**Results for crystals of space group Cmmm: formation energy and minimum direct gap**

My calculations with PBEsol in GPAW gave the formation energy and minimum direct gap of the 11 crystals of space group Cmmm shown in the table. The mean atomic mass follows from the formula of each crystal and was not obtained from the calculations.

| crystal | formation energy (eV/atom) | minimum direct gap (eV) | mean atomic mass (u) |
|---|---|---|---|
| Mg3ZnF8 | -3.21 | 5.687 | 24 |
| Ti3SiO8 | -2.96 | 1.564 | 25 |
| MgZnF4 | -2.90 | 4.840 | 28 |
| Ca3ZnF8 | -3.46 | 5.569 | 28 |
| ScNbO4 | -3.12 | 2.222 | 34 |
| SiTeO4 | -1.59 | 0.762 | 37 |
| Ge3SnO8 | -1.73 | 1.133 | 39 |
| SiSn3O8 | -1.94 | 1.246 | 43 |
| ZnCd3F8 | -2.16 | 2.712 | 46 |
| LiAlBr4 | -1.35 | 2.412 | 59 |
| Cs2Pb2IBr5 | -1.37 | 1.404 | 121 |

At the top of the range for formation energy is LiAlBr4 with -1.35 eV/atom, and at the bottom is Ca3ZnF8 with -3.46 eV/atom. In general I found that a higher formation energy goes together with a higher mean atomic mass, but not in every case. For SiTeO4 and ZnCd3F8, the relation is reversed. The formation energy of SiTeO4 is higher (-1.59 eV/atom against -2.16 eV/atom), but its mean atomic mass is lower (37 u against 46 u). The formation energy is almost equal for LiAlBr4 (-1.35 eV/atom) and Cs2Pb2IBr5 (-1.37 eV/atom). Their mean atomic mass, however, differs clearly: 59 u for LiAlBr4 and 121 u for Cs2Pb2IBr5.